**Table of distance to the site's neighbours, maximum atomic spin moment and density of states near the Fermi level for point defects in crystals that contain rhodium**

The table lists the distance to the site's neighbours, maximum atomic spin moment and density of states near the Fermi level of 9 point defects in crystals that contain rhodium, calculated with PBEsol in the unnamed code.

| crystal | crystal structure | defect | mean distance to neighbours (Å) | max. spin moment of an atom (μB) | DOS within 0.4 eV of the Fermi level (states/eV per atom) |
|---|---|---|---|---|---|
| PtRh | R-3m | 25% Ni | 2.6910 | 0.9 | 1.5 |
| Rh | fcc | Co-doped, cell of 27 atoms | 2.6472 | 1.5 | 1.4 |
| Cr3Rh | Pm-3n | Co-doped, cell of 32 atoms | 2.4811 | 0.9 | 1.4 |
| Co3Rh | Cu3Au type | Cu-doped, cell of 32 atoms | 2.4889 | 1.7 | 1.3 |
| CoRh | WC type | Ru-doped, cell of 36 atoms | 2.6134 | 2.0 | 1.3 |
| Ta4Co6CuRh | Cm | 16.7% Fe | 2.5783 | 1.5 | 1.2 |
| CrRh3 | Cu3Au type | 16.7% Pt | 2.6578 | 1.9 | 1.0 |
| MnInPd2Rh2 | Pm | 12.5% Au | 2.7683 | 3.5 | 0.9 |
| MnAl2FeRh4 | P4/mmm | Zn-doped, cell of 32 atoms | 2.6000 | 3.6 | 0.6 |

In most cases, the crystals with the larger maximum atomic spin moment have the lower density of states near the Fermi level. Cu-doped Co3Rh and Ta4Co6CuRh with 16.7% Fe run against this: Cu-doped Co3Rh has the larger maximum atomic spin moment (1.7 μB against 1.5 μB), yet its density of states near the Fermi level is higher (1.3 states/eV per atom against 1.2 states/eV per atom). At 1.5 states/eV per atom, the density of states near the Fermi level of PtRh with 25% Ni is the highest in the table. At 0.6 states/eV per atom, that of Zn-doped MnAl2FeRh4 is the lowest.